## Calculated lattice parameter a and effective hole mass of crystals of space group P-43m that contain oxygen

The following table collects lattice parameter a and effective hole mass for 6 crystals of space group P-43m that contain oxygen. These are calculated values, obtained with r2SCAN using the unnamed code.

```
crystal  a (Å)  hole mass (mₑ)
KLi7O4    4.92           3.157
Cu4SO     4.56           0.437
K7LiO4    6.22           4.102
Zn3CdO4   4.68           0.401
Be4Se3O   4.83           0.473
Ag4SO     5.06           0.528
```

Crystals with a larger lattice parameter a tend to have a larger effective hole mass as well. An exception is Zn3CdO4. Its lattice parameter a (4.68 Å) is larger than that of Cu4SO (4.56 Å), while its effective hole mass (0.401 mₑ) is smaller than that of Cu4SO (0.437 mₑ).